# Formation energy and mean nearest-neighbour distance across crystals that contain copper

The table below collects the formation energy and mean nearest-neighbour distance for 11 crystals that contain copper, computed with PBEsol in Quantum ESPRESSO 7.5. Keep in mind that the mean atomic mass is not an output of the calculations, because the formula fixes it.

| crystal | mean atomic mass (u) | formation energy (eV/atom) | mean nearest-neighbour distance (Å) |
|---|---|---|---|
| Hf2ZnCuSi4 (P-4m2) | 75 | −0.529 | 2.5589 |
| TaCu (CsCl type) | 122 | 0.184 | 2.6652 |
| CuS (C2/c) | 48 | −0.182 | 2.2640 |
| V2CuHO6 (R3) | 26 | −1.736 | 1.6773 |
| CoCuAg2 (P4mm) | 85 | 0.241 | 2.5789 |
| Cu2HgCl4 (I-42m) | 67 | −0.516 | 2.3184 |
| NbCu3S4 (P-43m) | 51 | −0.628 | 2.3154 |
| CdCu2GeTe4 (P1) | 103 | −0.063 | 2.5764 |
| AlCoCu (half-Heusler) | 50 | 0.255 | 2.3682 |
| Cu6Au (R-3m) | 83 | 0.061 | 2.5127 |
| CuPd2Sb (P3m1) | 100 | 0.077 | 2.6185 |

Most of the time, the crystal with the larger mean nearest-neighbour distance is also the one with the higher formation energy. One exception is CdCu2GeTe4 against AlCoCu: CdCu2GeTe4 has the larger mean nearest-neighbour distance (2.5764 Å against 2.3682 Å), yet its formation energy is lower, −0.063 eV/atom against 0.255 eV/atom. Nothing in the table has a formation energy above that of AlCoCu, 0.255 eV/atom, or below that of V2CuHO6, −1.736 eV/atom.